**Band gaps for a set of crystals that contain hafnium**

The following table presents calculated values of the band gaps for 12 crystals that contain hafnium. The calculations were performed in PySCF with PBE. The crystal structures used in these calculations had previously been relaxed with PBE+D3(BJ). The column for the mean atomic mass is derived from the formula of each crystal rather than from the calculations.

```json
[
  {"crystal": "HfTeSe (P3m1)", "band gap (eV)": 0.000, "mean atomic mass (u)": 128.4},
  {"crystal": "HfI4 (P2/c)", "band gap (eV)": 2.032, "mean atomic mass (u)": 137.2},
  {"crystal": "HfPtSe2S2 (Pm)", "band gap (eV)": 0.419, "mean atomic mass (u)": 99.3},
  {"crystal": "HfTe2 (CdI2 type)", "band gap (eV)": 0.000, "mean atomic mass (u)": 144.6},
  {"crystal": "HfSeS (P2/m)", "band gap (eV)": 0.503, "mean atomic mass (u)": 96.5},
  {"crystal": "HfSnSe3S (P3m1)", "band gap (eV)": 0.486, "mean atomic mass (u)": 94.4},
  {"crystal": "HfMoS4 (Pm)", "band gap (eV)": 0.000, "mean atomic mass (u)": 67.1},
  {"crystal": "HfS2 (CdI2 type)", "band gap (eV)": 0.973, "mean atomic mass (u)": 80.9},
  {"crystal": "HfSnSe2S2 (P2/m)", "band gap (eV)": 0.000, "mean atomic mass (u)": 86.5},
  {"crystal": "ZrHfI8 (P2)", "band gap (eV)": 1.756, "mean atomic mass (u)": 128.5},
  {"crystal": "HfSn3Se8 (P-4m2)", "band gap (eV)": 0.000, "mean atomic mass (u)": 97.2},
  {"crystal": "ZrHfS4 (P2/m)", "band gap (eV)": 0.724, "mean atomic mass (u)": 66.3}
]
```

A mean band gap of 0.235 eV is found for the 6 crystals that contain selenium, compared with 0.914 eV for the rest of the table. No clear connection between the band gap and the mean atomic mass can be discerned in these data.

It is generally the case that PBE yields band gaps smaller than those obtained by measurement.